### Calculated band gap, mean nearest-neighbour distance and formation energy of crystals that contain selenium

We calculated the band gap, mean nearest-neighbour distance and formation energy of 17 crystals that contain selenium with r2SCAN+D3(BJ), using the unnamed plane-wave code. The values are collected below.

```
crystal     structure  band gap (eV)  mean nearest-neighbour distance (Å)  formation energy (eV/atom)
GaAgSeS         P-6m2          0.000                               2.4001                       -0.17
ZrPtSe2S2          Pm          0.824                               2.4821                       -1.02
W4Te3Se5           Pm          0.998                               2.5758                       -0.40
TaSnTe2Se2         Cm          0.000                               2.7067                       -0.40
Ga4Te2SeS          Cm          1.038                               2.4560                       -0.56
WSe2           Pmn2_1          0.000                               2.5398                       -0.52
Ti2TeSe2S        P3m1          0.000                               2.5550                       -1.12
ZrSe2        fluorite          0.000                               2.8368                       -1.24
GaTlSeS         P-6m2          0.294                               2.5170                       -0.46
HfSe2            R-3m          0.706                               2.6680                       -1.55
TaMoSe4         P-6m2          0.000                               2.5586                       -0.83
Mg2SiGeSe6         R3          0.625                               2.5016                       -0.67
TeSe5              C2          0.896                               2.4254                        0.00
HfTi2Se6        P-31m          0.000                               2.5716                       -1.37
Cd5Te2Se2S        R3m          0.456                               2.6592                       -0.64
GaInSeS         P-6m2          1.222                               2.4794                       -0.72
Sr5TeSe4         I4/m          2.489                               3.0966                       -2.32
```

No clear trend connects the band gap with the mean nearest-neighbour distance here.